Each row of the table is one of 19 crystals of space group I4/mmm, with its density and maximum atomic spin moment as obtained from PBEsol calculations in the unnamed plane-wave code.

| crystal | density (g/cm³) | max. spin moment of an atom (μB) |
|---|---|---|
| K2MnF4 | 3.06 | 4.07 |
| K2CuF4 | 3.43 | 0.40 |
| La2NiO4 | 7.32 | 1.20 |
| Fe2Si | 7.45 | 1.18 |
| DyFe2Si2 | 7.65 | 4.79 |
| DyNi2Si2 | 7.70 | 4.80 |
| CePd2Si2 | 7.96 | 0.27 |
| Nb4VN5 | 8.04 | 0.80 |
| AlInCoNi | 8.13 | 0.62 |
| Al2Ni5Pd | 8.17 | 0.29 |
| EuFe2As2 | 8.58 | 6.66 |
| Fe3Ni4Pt | 10.85 | 2.77 |
| Co2Ni5Pt | 11.33 | 1.74 |
| MnCoNi4Pt2Mo8 | 11.77 | 0.99 |
| Cr2Pd5Pt | 12.22 | 2.71 |
| HoOs2Sn2 | 12.32 | 3.55 |
| HoOs2Ge2 | 13.13 | 3.62 |
| HoOs2Pb2 | 14.23 | 3.51 |
| CoPt2 | 18.19 | 1.99 |

The largest maximum atomic spin moment in the table belongs to EuFe2As2 (6.66 μB), and the smallest to CePd2Si2 (0.27 μB). Knowing the density of a crystal in this set says little about its maximum atomic spin moment.